The distance to the site's neighbours, substitution energy and change in volume per atom of 8 aluminium-doped crystals that contain nitrogen were computed with SevenNet, using SevenNet-l3i5, and are shown in the following table.

\begin{tabular}{lrrrrr}
\hline
crystal & crystal structure & defect & mean distance to neighbours (Å) & substitution energy (eV) & change in volume (\%) \\
\hline
ScTiN2 & P4/mmm & Al-doped, cell of 32 atoms & 2.08 & 1.7 & -1.532 \\
Si3N4 & P6\_3/m & Al-doped, cell of 28 atoms & 1.84 & 1.2 & 1.506 \\
ZnSiN2 & P3m1 & Al-doped, +1.2\% biaxial strain in the (0001) plane, cell of 36 atoms & 1.82 & -0.6 & 0.135 \\
Si3Ge9N16 & P1 & Al-doped, cell of 28 atoms & 1.87 & -1.3 & 0.537 \\
SiGe5N8 & Pm & Al-doped, cell of 28 atoms & 1.87 & -1.4 & 0.814 \\
YGa2N3 & P3m1 & Al-doped, cell of 24 atoms & 1.97 & -1.6 & -0.713 \\
ZrSi2Ge2SnN8 & Pm & Al-doped, cell of 42 atoms & 1.90 & -1.7 & 0.201 \\
Ge3Sn3N8 & R-3m & Al-doped, cell of 28 atoms & 2.06 & -3.0 & -3.551 \\
\hline
\end{tabular}

If one sorts the crystals by distance to the site's neighbours, the change in volume per atom mostly moves the other way: a larger distance to the site's neighbours tends to come with a smaller change in volume per atom. One exception is Al-doped SiGe5N8. Its distance to the site's neighbours is larger than that of Al-doped ZnSiN2 (1.87 Å against 1.82 Å), and still its change in volume per atom, at 0.814 %, is larger than that of Al-doped ZnSiN2, at 0.135 %. Of the crystals in the table, Al-doped ScTiN2 has the largest distance to the site's neighbours (2.08 Å) and Al-doped ZnSiN2 the smallest (1.82 Å). We treat the defects as neutral, and the energies given are for exchange of atoms with the pure elements.